The table below lists the electron affinity and band gap of 10 films that contain tellurium. All values were calculated with HSE06 in VASP. All calculations used structures that had been relaxed beforehand with PBEsol.

| crystal | crystal structure | film | electron affinity (eV) | band gap (eV) |
|---|---|---|---|---|
| Ag2Te(001) | P2_1/c | 3.8 Å | 3.5 | 0.484 |
| CdHg2Te2Se(010) | – | 14 Å, Se at the surface | 4.6 | 1.036 |
| Ag6TeO6(11-20) | R-3 | 5.1 Å | 4.5 | 1.049 |
| MgHg2Te2S(100) | Imm2 | 8.9 Å | 4.4 | 1.378 |
| YAgTe2(100) | P-42_1m | 13.8 Å | 4.3 | 1.510 |
| LiSbTe2(10-10) | P-3m1 | 7.4 Å | 3.9 | 1.536 |
| LiScTe2(11-20) | R3m | 9.2 Å | 3.6 | 1.549 |
| MnCdTe2(11-20) | P3m1 | 9.0 Å | 3.4 | 2.144 |
| MgZnHgTe3(11-20) | P3m1 | 6.7 Å | 3.4 | 2.286 |
| BaTe(110) | rock salt | 4.9 Å | 1.8 | 3.107 |

The largest electron affinity in the table belongs to CdHg2Te2Se(010) (4.6 eV), and the smallest belongs to BaTe(110) (1.8 eV). In most cases, a larger electron affinity goes together with a smaller band gap. Compare MgHg2Te2S(100) and Ag2Te(001): the electron affinity is larger for MgHg2Te2S(100) (4.4 eV as opposed to 3.5 eV), yet the band gap of MgHg2Te2S(100) is larger, at 1.378 eV against 0.484 eV.